### Ionisation energy and band gap for a set of films with (11-20) faces

Here are 16 films with (11-20) faces with their ionisation energy and band gap, all calculated with HSE06 in VASP 6.6.1. The geometries are those relaxed with PBEsol, a separate step with another method.

| crystal | crystal structure | film | ionisation energy (eV) | band gap (eV) |
|---|---|---|---|---|
| Pb2SeS(11-20) | P3m1 | 10.4 Å | 4.767 | 0.918 |
| CsRb3CuIrC4(11-20) | P3m1 | 10.9 Å | 2.160 | 0.987 |
| B2SbAs(11-20) | R3m | 7.1 Å | 5.410 | 1.052 |
| AlGaSbP(11-20) | P3m1 | 16.4 Å | 4.937 | 1.096 |
| Al3Sb2As(11-20) | P3m1 | 10.6 Å | 5.401 | 1.124 |
| GaInSbAs(11-20) | P3m1 | 6.5 Å | 5.418 | 1.254 |
| AgBiPI(11-20) | R3m | 4.1 Å | 4.952 | 1.317 |
| In2SbAs(11-20) | R3m | 8.9 Å | 5.079 | 1.348 |
| HgSe(11-20) | wurtzite | 8.7 Å | 5.944 | 1.467 |
| GaAs(11-20) | wurtzite | 6.0 Å | 5.728 | 1.479 |
| InSb(11-20) | wurtzite | 9.2 Å | 5.138 | 1.595 |
| MgHg2SeS2(11-20) | P3m1 | 6.3 Å | 6.182 | 2.269 |
| Hg2SeS(11-20) | P3m1 | 4.3 Å | 6.064 | 2.306 |
| HgS(11-20) | wurtzite | 4.2 Å | 6.180 | 2.404 |
| Al3AsP2(11-20) | P3m1 | 3.9 Å | 6.379 | 2.886 |
| NaBiS2(11-20) | R-3m | 4.0 Å | 5.379 | 3.090 |

Crystals with a higher ionisation energy mostly have a larger band gap as well, though not without exception. HgSe(11-20) and NaBiS2(11-20) go against this: HgSe(11-20) has the higher ionisation energy (5.944 eV against 5.379 eV), yet its band gap is smaller, 1.467 eV against 3.090 eV. B2SbAs(11-20) and AgBiPI(11-20) break the trend too: B2SbAs(11-20) has the higher ionisation energy (5.410 eV against 4.952 eV), yet its band gap of 1.052 eV is smaller than the 1.317 eV of AgBiPI(11-20). The ionisation energy ranges from 2.160 eV for CsRb3CuIrC4(11-20) up to 6.379 eV for Al3AsP2(11-20).